**Defect formation energy and outward shift of the neighbours of point defects in crystals that contain aluminium from calculation**

The table lists the defect formation energy and outward shift of the neighbours of 12 point defects in crystals that contain aluminium, calculated with PET-OMat-S in UPET 0.3.1.

```json
[
  {"crystal": "AlIn2AsP2", "crystal structure": "P3m1", "defect": "As vacancy, cell of 23 atoms", "defect formation energy (eV)": 1.812, "mean outward shift of neighbours (Å)": -0.17},
  {"crystal": "AlGa2AsP2", "crystal structure": "P3m1", "defect": "P vacancy (next to 1 Al and 3 Ga), cell of 23 atoms", "defect formation energy (eV)": 3.177, "mean outward shift of neighbours (Å)": -0.15},
  {"crystal": "Al3In2Sb5", "crystal structure": "R3m", "defect": "Al-on-Sb antisite (site 5 of 5), cell of 30 atoms", "defect formation energy (eV)": 2.015, "mean outward shift of neighbours (Å)": -0.11},
  {"crystal": "AlGa2InAs4", "crystal structure": "Pm", "defect": "As vacancy (next to 2 Al, 1 Ga and 1 In), cell of 31 atoms", "defect formation energy (eV)": 2.633, "mean outward shift of neighbours (Å)": -0.10},
  {"crystal": "Y4AlInN6", "crystal structure": "P3m1", "defect": "In-on-Y antisite (site 4 of 4), cell of 36 atoms", "defect formation energy (eV)": 3.881, "mean outward shift of neighbours (Å)": -0.03},
  {"crystal": "AlCu3", "crystal structure": "Cu3Au type", "defect": "Cu-on-Al antisite, cell of 32 atoms", "defect formation energy (eV)": -0.039, "mean outward shift of neighbours (Å)": -0.01},
  {"crystal": "Al5GaAs6", "crystal structure": "Cm", "defect": "Ga-on-Al antisite (site 2 of 5), cell of 36 atoms", "defect formation energy (eV)": 0.307, "mean outward shift of neighbours (Å)": 0.01},
  {"crystal": "ScAl2InN4", "crystal structure": "Pm", "defect": "N vacancy (next to 1 Al, 2 In and 1 Sc), cell of 31 atoms", "defect formation energy (eV)": 1.796, "mean outward shift of neighbours (Å)": 0.01},
  {"crystal": "AlInS3", "crystal structure": "P6_3/mmc", "defect": "Al vacancy, cell of 29 atoms", "defect formation energy (eV)": 4.588, "mean outward shift of neighbours (Å)": 0.01},
  {"crystal": "ScAlGaN3", "crystal structure": "P3m1", "defect": "Ga vacancy, cell of 23 atoms", "defect formation energy (eV)": 5.139, "mean outward shift of neighbours (Å)": 0.10},
  {"crystal": "Ga3AlAs4", "crystal structure": "Cm", "defect": "As-on-Ga antisite (site 2 of 3), +1% biaxial strain in the (001) plane, cell of 32 atoms", "defect formation energy (eV)": 1.886, "mean outward shift of neighbours (Å)": 0.12},
  {"crystal": "Al3GaAs3P", "crystal structure": "Pm", "defect": "Al-on-P antisite, cell of 32 atoms", "defect formation energy (eV)": 3.469, "mean outward shift of neighbours (Å)": 0.14}
]
```

- The largest outward shift of the neighbours belongs to the Al-on-P antisite in Al3GaAs3P (0.14 Å). The smallest belongs to the As vacancy in AlIn2AsP2 (-0.17 Å).
- The defect formation energy does not follow the outward shift of the neighbours in any clear way here.
- Averaged over the 6 crystals that contain indium, the outward shift of the neighbours is -0.07 Å, compared with 0.04 Å for the rest.

The defects carry no charge, and the pure elements serve as the reservoir for exchanged atoms in the energies.